Table of maximum atomic spin moment and maximum gap near the Fermi level for point defects in crystals that contain oxygen

For 7 point defects in crystals that contain oxygen, the table gives the maximum atomic spin moment and maximum gap near the Fermi level as calculated with r2SCAN. The calculations were run in VASP 6.6.1.

| crystal | crystal structure | defect | max. spin moment of an atom (μB) | max. gap near the Fermi level (eV) |
|---|---|---|---|---|
| La2O3 | P-3m1 | F interstitial, cell of 31 atoms | 0.10 | 4.442 |
| HfTi3O8 | Immm | V-doped, cell of 36 atoms | 0.96 | 0.914 |
| MgGeO3 | R-3 | Na-doped, cell of 40 atoms | 0.10 | 4.645 |
| LaAlO3 | R-3c | 25% Ni | 0.97 | 1.393 |
| TaNbAl2O8 | Cm | 4.17% P | 0.32 | 1.571 |
| ZrO2 | P2_1/c | 25% Lu | 0.28 | 3.881 |
| CdCO3 | R-3c | 12.5% B | 0.22 | 3.123 |

In this table, a larger maximum gap near the Fermi level mostly goes along with a smaller maximum atomic spin moment. One exception is LaAlO3 with 25% Ni compared with V-doped HfTi3O8: its maximum gap near the Fermi level is larger, 1.393 eV against 0.914 eV, but its maximum atomic spin moment of 0.97 μB is larger than the 0.96 μB of V-doped HfTi3O8.